**Crystals of four elements: minimum direct gap and formation energy**

For 11 crystals of four elements, the minimum direct gap and formation energy were calculated in ABINIT with LDA. The results are tabulated here. Mean atomic mass: from the formula, not computed.

```json
[
  {"crystal": "BaSrHf2O6 (P4/mmm)", "minimum direct gap (eV)": 3.828, "mean atomic mass (u)": 67.79, "formation energy (eV/atom)": -3.78},
  {"crystal": "Ba2ZrHfO6 (P4/mmm)", "minimum direct gap (eV)": 3.424, "mean atomic mass (u)": 64.04, "formation energy (eV/atom)": -3.73},
  {"crystal": "Ba2ZrTiO6 (Fm-3m)", "minimum direct gap (eV)": 2.399, "mean atomic mass (u)": 50.97, "formation energy (eV/atom)": -3.59},
  {"crystal": "Ba2ZrTiO6 (P4/mmm)", "minimum direct gap (eV)": 2.393, "mean atomic mass (u)": 50.97, "formation energy (eV/atom)": -3.58},
  {"crystal": "Ba2ZrTiO6 (P4mm)", "minimum direct gap (eV)": 2.021, "mean atomic mass (u)": 50.97, "formation energy (eV/atom)": -3.57},
  {"crystal": "MgHf2ZnO6 (R3)", "minimum direct gap (eV)": 4.671, "mean atomic mass (u)": 54.27, "formation energy (eV/atom)": -3.27},
  {"crystal": "SrHf2ZnO6 (P4/mmm)", "minimum direct gap (eV)": 0.515, "mean atomic mass (u)": 60.60, "formation energy (eV/atom)": -3.02},
  {"crystal": "K2TaNbO6 (R3m)", "minimum direct gap (eV)": 1.862, "mean atomic mass (u)": 44.80, "formation energy (eV/atom)": -2.99},
  {"crystal": "NaTaSeS (P-6m2)", "minimum direct gap (eV)": 1.022, "mean atomic mass (u)": 78.74, "formation energy (eV/atom)": -1.19},
  {"crystal": "ZrHf2TiSe8 (P-42m)", "minimum direct gap (eV)": 0.166, "mean atomic mass (u)": 93.99, "formation energy (eV/atom)": -1.03},
  {"crystal": "Pb3TeSeS (P3m1)", "minimum direct gap (eV)": 0.265, "mean atomic mass (u)": 143.37, "formation energy (eV/atom)": -0.49}
]
```

A higher formation energy mostly goes with a smaller minimum direct gap in this table. MgHf2ZnO6 runs against this: its formation energy is higher than that of Ba2ZrTiO6 (Fm-3m) (-3.27 eV/atom against -3.59 eV/atom), yet its minimum direct gap is larger (4.671 eV against 2.399 eV). Pb3TeSeS has the highest formation energy in the table (-0.49 eV/atom), and BaSrHf2O6 has the lowest formation energy (-3.78 eV/atom). Averaged over the 3 crystals that contain selenium, the formation energy is -0.90 eV/atom. Averaged over the others, it is -3.44 eV/atom.